**Mean nearest-neighbour distance and Fermi velocity of elemental crystals**

The table lists mean nearest-neighbour distance and Fermi velocity for 12 elemental crystals, all calculated with rVV10 in Quantum ESPRESSO 7.5.

| crystal | structure | mean nearest-neighbour distance (Å) | mean Fermi velocity (×10⁵ m/s) |
|---|---|---|---|
| Sc | bcc | 3.166 | 2.3 |
| Cu | fcc | 2.578 | 10.8 |
| Bi | Pm-3m | 3.289 | 15.7 |
| Au | bcc | 2.887 | 13.5 |
| Pb | bcc | 3.475 | 12.4 |
| Mg | hcp | 3.166 | 10.5 |
| Na | bcc | 3.578 | 10.7 |
| Mo | fcc | 2.850 | 5.1 |
| Li | bcc | 2.955 | 8.3 |
| Ge | Pm-3m | 2.724 | 13.7 |
| Au | fcc | 2.964 | 13.1 |
| W | bcc | 2.772 | 7.8 |

No clear link between the mean nearest-neighbour distance and the Fermi velocity can be seen here. The Fermi velocity is highest for Bi (15.7 ×10⁵ m/s) and lowest for Sc (2.3 ×10⁵ m/s).